Crystals of three elements: electronic permittivity and minimum direct gap

We calculated the electronic permittivity and minimum direct gap of 10 crystals of three elements with LDA, using VASP, and list them in the table. Before these calculations, the structures were relaxed with r2SCAN, which is not the method used for the values themselves. The mean atomic mass needs no calculation of the crystal, since it follows from the formula alone.

```
crystal            mean atomic mass (u)  electronic relative permittivity  minimum direct gap (eV)
RbAsF6 (R-3)                       34.3                              2.04                     5.52
MgHfO3 (R-3)                       50.2                              3.96                     4.93
ZnCO3 (R-3c)                       25.1                              3.48                     4.58
LiLaO2 (P6_3/mmc)                  44.5                              3.57                     3.28
YCuO2 (R-3m)                       46.1                              4.93                     2.70
ZnGeO3 (R-3)                       37.2                              4.31                     2.65
Hf3SnO8 (Immm)                     65.2                              4.61                     2.59
BaMgC4 (Cmmm)                      34.9                              3.58                     2.29
AlAgS2 (P6_3/mmc)                  49.7                              7.32                     1.69
Al4AsP3 (Amm2)                     34.5                              8.65                     1.34
```

The highest electronic permittivity belongs to Al4AsP3 (8.65) and the lowest to RbAsF6 (2.04). The minimum direct gap and the electronic permittivity largely run against each other: a larger minimum direct gap usually comes with a lower electronic permittivity. Not every pair fits, however. Compared with BaMgC4, YCuO2 has the larger minimum direct gap, 2.70 eV against 2.29 eV, and still its electronic permittivity of 4.93 is higher than the 3.58 of BaMgC4.